For 8 point defects in crystals that contain chromium we calculated the gap between filled and empty levels and maximum atomic spin moment with LDA in CP2K 2026.2, and the table collects the results. We took the structures as relaxed with PBEsol and did not relax them again.

| crystal | crystal structure | defect | gap between filled and empty levels (eV) | max. spin moment of an atom (μB) |
|---|---|---|---|---|
| LaCrO3 | R-3c | Ti-doped, cell of 40 atoms | 0.0 | 2.75 |
| Cr2O3 | R-3c | H interstitial, cell of 41 atoms | 0.2 | 3.14 |
| NaCrS2 | R-3m | Co-doped, cell of 28 atoms | 0.8 | 3.19 |
| Cr2CdSe4 | spinel | Cr vacancy, cell of 27 atoms | 0.0 | 3.27 |
| CrCuS2 | R3m | Cr-on-Cu antisite, cell of 28 atoms | 0.1 | 3.40 |
| MgCr2O4 | I4_1/amd | Cr-on-Mg antisite, cell of 28 atoms | 0.0 | 3.59 |
| CrH12IN4Cl2 | C2/m | Cl vacancy, cell of 39 atoms | 0.6 | 4.01 |
| Rb3Cr2Cl9 | P6_3/mmc | Cr interstitial, cell of 29 atoms | 0.0 | 4.14 |

In this table there is no clear connection between the gap between filled and empty levels and the maximum atomic spin moment. A quick split helps here: the 3 crystals that contain oxygen come to 3.16 μB in mean maximum atomic spin moment, the others to 3.60 μB. Of all the crystals here, the Cr interstitial in Rb3Cr2Cl9 has the largest maximum atomic spin moment, at 4.14 μB, and Ti-doped LaCrO3 has the smallest, at 2.75 μB.